Table of density of states near the Fermi level, substitution energy and maximum atomic spin moment for point defects in crystals that contain iron

The density of states near the Fermi level, substitution energy and maximum atomic spin moment in this table belong to 6 point defects in crystals that contain iron and result from calculations with LDA in VASP 6.6.1.

\begin{tabular}{lrrrrr}
\hline
crystal & crystal structure & defect & DOS within 0.4 eV of the Fermi level (states/eV per atom) & substitution energy (eV) & max. spin moment of an atom (μB) \\
\hline
GeFe2O4 & spinel & Sb-doped, cell of 28 atoms & 0.535 & 1.9 & 3.48 \\
FeCoO4 & – & Cu-doped, sheet, cell of 36 atoms & 0.734 & 3.0 & 1.88 \\
CrAl2Fe & P4/mmm & W-doped, cell of 32 atoms & 0.903 & 0.3 & 2.17 \\
MnFeNiPt & P4mm & Ag-doped, cell of 32 atoms & 1.059 & 0.6 & 2.88 \\
FeNiPt2 & P4/mmm & Pd-doped, cell of 32 atoms & 1.095 & 0.2 & 2.94 \\
Fe7Co & Im-3m & Pt-doped, cell of 32 atoms & 1.100 & 0.2 & 2.18 \\
\hline
\end{tabular}

As the substitution energy rises, the density of states near the Fermi level tends to fall. Cu-doped FeCoO4 and Sb-doped GeFe2O4 go against the tendency. The substitution energy of Cu-doped FeCoO4 is higher (3.0 eV, compared with 1.9 eV), and still its density of states near the Fermi level is higher: 0.734 states/eV per atom compared with 0.535 states/eV per atom.